This table lists the minimum direct gap and ionisation energy of 7 films that contain magnesium. The values were calculated with PBEsol in the unnamed plane-wave code.

| crystal | crystal structure | film | minimum direct gap (eV) | ionisation energy (eV) |
|---|---|---|---|---|
| MgCd5SeS5(10-10) | P31m | 6.2 Å | 2.17 | 6.1 |
| MgTe(10-10) | NiAs type | 18.1 Å | 1.42 | 5.7 |
| MgO(10-10) | P6_3/mmc | 9.1 Å | 3.08 | 5.3 |
| Mg2InCuS4(100) | I-42m | 11.2 Å | 1.38 | 5.0 |
| MgGeN2(11-20) | P3m1 | 16.0 Å | 0.59 | 4.7 |
| MgZn2P2(11-20) | – | 8 Å, Zn at the surface | 0.90 | 4.6 |
| MgNb2S4(100) | Pnnm | 5.7 Å | 0.51 | 4.2 |

- The ionisation energy and the minimum direct gap seem to rise together. There may be exceptions to this.
- One exception can be seen when MgCd5SeS5(10-10) is compared with MgO(10-10). MgCd5SeS5(10-10) has the higher ionisation energy, 6.1 eV against 5.3 eV. But its minimum direct gap is smaller, 2.17 eV against 3.08 eV.
- The minimum direct gap ranges from 0.51 eV for MgNb2S4(100) to 3.08 eV for MgO(10-10).